This table covers 11 crystals of space group Imm2. The columns give minimum optical phonon frequency and refractive index, calculated with PBEsol in the unnamed code.

\begin{tabular}{lrr}
\hline
crystal & min. optical phonon at Γ (cm⁻¹) & long-wavelength refractive index \\
\hline
AlGaInP3 & 73.7 & 3.16 \\
Al2In3P5 & 58.2 & 3.13 \\
MgZn2Te3 & 48.7 & 2.78 \\
ScGa2N3 & 162.0 & 2.53 \\
AlGa2N3 & 173.5 & 2.33 \\
SrHf2PbO6 & 38.8 & 2.33 \\
Mg2Zn2CdS5 & 48.9 & 2.29 \\
LuYSc2O6 & -106.3 & 2.18 \\
LuYGa2O6 & -89.0 & 2.15 \\
BaSrHf2O6 & 11.6 & 2.15 \\
YScAl2O6 & -81.4 & 2.10 \\
\hline
\end{tabular}

AlGa2N3 has the highest minimum optical phonon frequency in the table, 173.5 cm⁻¹. The lowest minimum optical phonon frequency belongs to LuYSc2O6, with -106.3 cm⁻¹. Sorted by refractive index, the crystals show a mostly rising minimum optical phonon frequency. A crystal with a higher refractive index usually has a higher minimum optical phonon frequency. Compare Al2In3P5 and AlGa2N3. For Al2In3P5, the refractive index is 3.13, for AlGa2N3 it is 2.33. So the refractive index of Al2In3P5 is higher. But the minimum optical phonon frequency of Al2In3P5, 58.2 cm⁻¹, is lower than that of AlGa2N3, 173.5 cm⁻¹. LuYSc2O6 and YScAl2O6 likewise do not follow the tendency. For LuYSc2O6, the refractive index is 2.18. For YScAl2O6, it is 2.10. The minimum optical phonon frequency is -106.3 cm⁻¹ for LuYSc2O6 and -81.4 cm⁻¹ for YScAl2O6. So LuYSc2O6 has the higher refractive index, but its minimum optical phonon frequency is lower. AlGa2N3 and Mg2Zn2CdS5 have nearly the same refractive index, 2.33 and 2.29. Their minimum optical phonon frequency differs clearly: 173.5 cm⁻¹ against 48.9 cm⁻¹.

Note on the table: a negative phonon frequency denotes an imaginary frequency. Such a mode indicates that this form of the structure is not stable.